**A survey of crystals of space group R3m that contain oxygen by calculated minimum direct gaps**

The table below collects the calculated minimum direct gaps of 7 crystals of space group R3m that contain oxygen, obtained with HSE06 in Quantum ESPRESSO 7.5. Structural relaxation preceded these calculations and was done with PBEsol. As for the mean atomic mass, it follows from the formula and involves no calculation.

| crystal | mean atomic mass (u) | minimum direct gap (eV) |
|---|---|---|
| AgCNO | 37.5 | 3.18 |
| SrTiO3 | 36.7 | 3.85 |
| CaTiO3 | 27.2 | 4.58 |
| KPCO | 24.5 | 4.55 |
| KCNO | 20.3 | 6.03 |
| NaCNO | 16.3 | 6.06 |
| LiCNO | 12.2 | 6.37 |

Between AgCNO and LiCNO lies the full spread in minimum direct gap, from 3.18 eV to 6.37 eV. Where the minimum direct gap is larger, the mean atomic mass is usually lower. Against this tendency, CaTiO3 has a larger minimum direct gap than KPCO (4.58 eV against 4.55 eV) but a higher mean atomic mass (27.2 u against 24.5 u). Averaged over the 4 crystals that contain nitrogen, the minimum direct gap comes to 5.41 eV, while the others average 4.33 eV.

Not all of these crystals are necessarily makeable, and calculations of this kind do not settle the question. Some exist only on paper.